This table holds calculated densities for 16 crystals of space group P6_3/mmc that contain hydrogen, obtained with PBE in VASP 6.6.1. The mean atomic mass was derived from the formula rather than computed.

| crystal | mean atomic mass (u) | density (g/cm³) |
|---|---|---|
| TaHO2 | 53 | 9.52 |
| KH | 20 | 1.22 |
| TmH2 | 57 | 9.06 |
| AsH3 | 19 | 3.88 |
| CoTeH | 63 | 8.00 |
| DyAgH2 | 68 | 8.66 |
| LiSnH3 | 26 | 4.28 |
| Ge2H | 49 | 5.11 |
| Dy2H | 109 | 8.08 |
| InHgH3 | 64 | 4.44 |
| TmOsH | 120 | 14.03 |
| PtH2 | 66 | 8.40 |
| TiH3 | 13 | 3.48 |
| Al3H | 20 | 2.31 |
| Ga3H | 53 | 5.50 |
| HfBiH2 | 97 | 11.48 |

The density ranged from 1.22 g/cm³ for KH to 14.03 g/cm³ for TmOsH. On the whole, the density rose with the mean atomic mass, though not in every case. One exception was Dy2H: its mean atomic mass was higher than that of TaHO2 (109 u against 53 u), yet its density was lower (8.08 g/cm³ against 9.52 g/cm³). The volume per atom was 22.3 Å³ for Dy2H and 9.3 Å³ for TaHO2. That difference explained why Dy2H was the less dense one even though its atoms were heavier.